Below are calculated values of the band gaps for 8 crystals of space group P-3m1, obtained with PBEsol in Elk 10.4.9. Before the calculations, the structures were relaxed with a different method, PBE. The mean atomic mass listed in the table is taken from the formula rather than from the calculations.

| crystal | band gap (eV) | mean atomic mass (u) |
|---|---|---|
| La2O3 | 3.77 | 65.16 |
| La2SeO2 | 2.30 | 77.76 |
| Ca2HN | 1.61 | 23.79 |
| Ag3I2Br | 0.62 | 109.55 |
| SiGe | 0.00 | 50.36 |
| Zr4Mo2BN | 0.00 | 72.70 |
| MnNiBi2 | 0.00 | 132.90 |
| Ni2Si3 | 0.00 | 40.33 |

No consistent trend links the band gap to the mean atomic mass in these data.